The table lists the Fermi velocities of 14 crystals that contain lanthanum, as calculated with r2SCAN in VASP 6.6.1. Prior to these calculations, the structures had been relaxed with PBEsol. Unlike the other values, the mean atomic mass is obtained from the formula alone.

\begin{tabular}{lrr}
\hline
crystal & mean Fermi velocity (×10⁵ m/s) & mean atomic mass (u) \\
\hline
LaInN2 (P4/mmm) & 2.834 & 70.4 \\
LaNiC2 (Amm2) & 3.070 & 55.4 \\
La2SiGe (Amm2) & 3.214 & 94.6 \\
La3Al (Cu3Au type) & 3.361 & 110.9 \\
LaHfCoAu (Amm2) & 3.645 & 143.3 \\
LaMnGa2 (P4/mmm) & 4.466 & 83.3 \\
LaAu (Cmcm) & 4.909 & 167.9 \\
LaMnAu2 (P4/mmm) & 5.096 & 146.9 \\
CaLaCd2 (Heusler) & 5.110 & 101.0 \\
LaH2 (fluorite) & 5.472 & 47.0 \\
LiLaAg2 (P4/mmm) & 5.587 & 90.4 \\
LaTe (rock salt) & 7.069 & 133.3 \\
LaC2 (I4/mmm) & 7.751 & 54.3 \\
LaPd3 (Cu3Au type) & 7.943 & 114.5 \\
\hline
\end{tabular}

Sorting by the mean atomic mass does not bring the Fermi velocity into any recognisable order.